Calculated density of states near the Fermi level and work function of films that contain silver

For 8 films that contain silver, the table gives the density of states near the Fermi level and work function as obtained from PBEsol calculations carried out with SIESTA.

| crystal | crystal structure | film | DOS within 0.2 eV of the Fermi level (states/eV per atom) | work function (eV) |
|---|---|---|---|---|
| Cu7Ag2(110) | – | 11 Å, Ag at the surface | 0.3 | 4.0 |
| CuAg(001) | P4/nmm | 21.5 Å | 0.3 | 4.3 |
| Ag8Au(110) | – | 12 Å, Ag at the surface | 0.3 | 4.2 |
| LiAg2(0001) | P-3m1 | 6.9 Å | 0.3 | 4.2 |
| Li4AlCu2Ag(11-20) | R-3m | 8.5 Å | 0.4 | 2.8 |
| Li2ScAg2(110) | C2/m | 10.4 Å | 0.5 | 2.2 |
| In2Ni2Ag(0001) | – | 11 Å, Ag at the surface | 0.6 | 3.7 |
| Fe2Ag3(001) | – | 10 Å, Fe at the surface | 1.2 | 3.7 |

Crystals with a higher density of states near the Fermi level tend to have a smaller work function, although the trend is not without exceptions. Fe2Ag3(001) and Li2ScAg2(110) go against this trend. Fe2Ag3(001) has the higher density of states near the Fermi level of the two (1.2 states/eV per atom against 0.5 states/eV per atom), yet its work function, 3.7 eV, is larger than that of Li2ScAg2(110), 2.2 eV.